The mean nearest-neighbour distance and density of 12 crystals of three elements have been calculated with PBEsol, using GPAW. The results are collected in the following table. Unlike the other columns, the mean atomic mass follows directly from the formula.

```
crystal            mean nearest-neighbour distance (Å)  density (g/cm³)  mean atomic mass (u)
In2Si2O7 (C2/m)                                 1.7297             4.97                    36
SrWO4 (I4_1/a)                                  1.9145             6.44                    56
Mn3TeO6 (R-3)                                   1.9906             5.34                    39
AuBiS4 (P2/m)                                   2.3641             6.48                    89
Al6AsP5 (Cm)                                    2.3760             2.59                    33
MnAlFe2 (Heusler)                               2.4341             7.24                    48
Na4ClF3 (Pm-3m)                                 2.4900             2.48                    23
NbCo2Cu (P4/mmm)                                2.5258             9.52                    69
Ru2SiGe (P3m1)                                  2.5334             9.71                    76
In3Ni2Cu (Cmmm)                                 2.5998             8.51                    88
CoNiPt2 (Cmmm)                                  2.6085            16.37                   127
CuAgI2 (P3m1)                                   2.6419             5.90                   106
```

The density ranges from 2.48 g/cm³ for Na4ClF3 to 16.37 g/cm³ for CoNiPt2. A tendency is seen for the density to rise with the mean atomic mass: a higher mean atomic mass mostly goes with a higher density. An exception is found in CuAgI2 and NbCo2Cu: the mean atomic mass of CuAgI2 is higher (106 u against 69 u), yet its density is lower (5.90 g/cm³ against 9.52 g/cm³). The atoms of CuAgI2 take up more room than those of NbCo2Cu, with a volume per atom of 29.944 Å³ against 11.966 Å³. This is why CuAgI2 is the less dense of the two even though its atoms are heavier, density being the mean atomic mass divided by the volume per atom.